### Computed work function, surface energy and density of states near the Fermi level for films with (010) faces that contain nitrogen

We used Quantum ESPRESSO with PBEsol to calculate the work function, surface energy and density of states near the Fermi level of 9 films with (010) faces that contain nitrogen. The table shows the values.

\begin{tabular}{lrrrrr}
\hline
crystal & crystal structure & film & work function (eV) & surface energy (J/m²) & DOS within 0.2 eV of the Fermi level (states/eV per atom) \\
\hline
Co2NF(010) & C2/m & 8.5 Å & 5.5 & 0.40 & 0.86 \\
Zr4CrN5(010) & Immm & 9.0 Å & 2.6 & 1.42 & 0.31 \\
TaWN2(010) & Cm & 7.6 Å & 4.0 & 1.61 & 0.36 \\
Zr2Hf3N5(010) & Immm & 9.0 Å & 2.2 & 1.73 & 0.46 \\
TaNb2CN2(010) & Imm2 & 6.6 Å & 3.3 & 1.75 & 0.57 \\
ZrTiN2(010) & C2/m & 7.8 Å & 3.0 & 2.88 & 0.55 \\
ZrTi3N4(010) & C2/m & 7.6 Å & 3.0 & 2.95 & 0.51 \\
Ta2Nb2CN3(010) & C2/m & 6.0 Å & 4.1 & 3.09 & 0.61 \\
Ta2NbN3(010) & Amm2 & 7.3 Å & 4.4 & 3.36 & 0.54 \\
\hline
\end{tabular}

The work function ranges from 2.2 eV for Zr2Hf3N5(010) to 5.5 eV for Co2NF(010). The work function and the density of states near the Fermi level tend to rise together. An exception is TaWN2(010). Its work function is larger than that of ZrTiN2(010) (4.0 eV against 3.0 eV), but its density of states near the Fermi level is lower: 0.36 states/eV per atom against 0.55 states/eV per atom. For the 4 crystals that contain zirconium, the mean work function is 2.7 eV, against 4.3 eV for the rest.